# Crystals of space group R3m: volume per atom, formation energy and density

Below you'll find 6 crystals of space group R3m with their volume per atom, formation energy and density. These are calculated values. The method was PBEsol, run in VASP.

```
crystal     volume per atom (Å³)  formation energy (eV/atom)  density (g/cm³)
LiSiGe                      18.6                      -0.069              3.2
VSi4C5                      10.6                      -0.104              3.5
Ge4SeS7                     19.5                      -0.238              4.2
TiVSi                       15.2                      -0.114              4.6
Cs2WBr3Cl3                  31.0                      -1.319              4.7
BiS3                        24.5                       0.148              5.2
```

Crystals with a larger volume per atom mostly have a higher density as well. It is a tendency, not a strict rule. Against this, LiSiGe has a larger volume per atom than VSi4C5 (18.6 Å³ against 10.6 Å³). Its density, 3.2 g/cm³, is lower than that of VSi4C5, 3.5 g/cm³. The density of a crystal is its mean atomic mass divided by its volume per atom. With u and Å³ as units, the ratio times 1.6605 is in g/cm³. The mean density is 3.8 g/cm³ for the 3 crystals that contain silicon. It is 4.7 g/cm³ for all others.